**Table of gap between filled and empty levels and change in volume per atom for point defects in crystals that contain lithium**

Here you find 8 point defects in crystals that contain lithium with their gap between filled and empty levels and change in volume per atom, each calculated with r2SCAN in the unnamed plane-wave code.

| crystal | crystal structure | defect | gap between filled and empty levels (eV) | change in volume (%) |
|---|---|---|---|---|
| LiH3C3N3ClO3 | R3m | Br-doped, cell of 56 atoms | 5.1 | 1.70 |
| LiNb3O8 | Cmcm | Pt-doped, cell of 48 atoms | 0.0 | −0.33 |
| Li2MnN2 | P-3m1 | 6.25% C | 0.2 | 0.78 |
| LiTaO3 | R3c | 12.5% Te | 0.0 | 0.50 |
| LiVMnO4 | Cmcm | 4.17% N | 0.4 | −1.03 |
| Li2ScInO4 | I-4m2 | Na-doped, cell of 32 atoms | 3.6 | 1.62 |
| LiNbO2 | P6_3/mmc | 6.25% Se | 1.7 | 6.39 |
| Li2Se | antifluorite | As-doped, cell of 48 atoms | 0.0 | 0.39 |

As the change in volume per atom rises, the gap between filled and empty levels tends to rise too. The tendency breaks for LiTaO3 with 12.5% Te and LiVMnO4 with 4.17% N. With 0.50 % against −1.03 %, the change in volume per atom of LiTaO3 with 12.5% Te is larger, yet its gap between filled and empty levels (0.0 eV) is smaller than that of LiVMnO4 with 4.17% N (0.4 eV).